## Films with (100) faces: ionisation energy and minimum direct gap

This table gathers calculated ionisation energy and minimum direct gap for 19 films with (100) faces. The calculations were done in GPAW with HSE06@PBE. We took the crystal structures as relaxed beforehand with PBE.

```
crystal            crystal structure                    film  ionisation energy (eV)  minimum direct gap (eV)
InAlN2(100)                   Pna2_1                   5.8 Å                   6.202                     2.44
Al2GaInN4(100)                   I-4                   9.2 Å                   5.474                     1.43
SnSiO4(100)                   Pmn2_1                   9.0 Å                   7.733                     1.96
LiBeAs(100)                   P4/nmm                  11.3 Å                   4.517                     2.31
CO2(100)                    P4_12_12                   6.1 Å                  10.781                     7.28
Te5Se(100)                        P2                  11.6 Å                   5.261                     0.89
LiSiNO(100)                   Pca2_1                   7.9 Å                   6.972                     4.93
SiGe2(100)                      C2/m        12.0 Å, H-capped                   4.734                     1.58
Al2O3(100)                      C2/m                  17.4 Å                   8.208                     6.27
ZrGeO4(100)                     Cmmm                   9.9 Å                   8.817                     2.21
GaInN2(100)                   Pmn2_1                   6.8 Å                   6.303                     1.82
Al2GaAs3(100)                   Imm2                   6.1 Å                   5.655                     1.37
BaCdSbF(100)                  P4/nmm                   9.3 Å                   3.521                     1.31
Ga6AsP5(100)                      C2                  11.8 Å                   5.657                     1.76
Zn3SO2(100)                     Imm2                   6.9 Å                   7.314                     3.26
Al4Ga2Sb3As3(100)                  –  8 Å, Sb at the surface                   4.990                     1.56
Zn2CdSeS2(100)                  Imm2                   6.0 Å                   6.516                     2.84
Ga2O3(100)                      C2/m                  12.1 Å                   8.400                     3.65
HfSnO4(100)                  P-42_1m                   9.7 Å                   9.123                     4.00
```

- CO2(100) has the largest minimum direct gap here, 7.28 eV, while Te5Se(100) has the smallest minimum direct gap, 0.89 eV.
- On the whole, the ionisation energy goes up with the minimum direct gap: where the minimum direct gap is larger, the ionisation energy tends to be higher too.
- The tendency does not hold everywhere. Compare LiBeAs(100) and Al2GaAs3(100): the minimum direct gap is 2.31 eV for LiBeAs(100) and 1.37 eV for Al2GaAs3(100), while the ionisation energy is 4.517 eV for LiBeAs(100) and 5.655 eV for Al2GaAs3(100), so the ionisation energy of LiBeAs(100) is lower.
- The 8 crystals that contain oxygen have a mean minimum direct gap of 4.20 eV, the others one of 1.76 eV.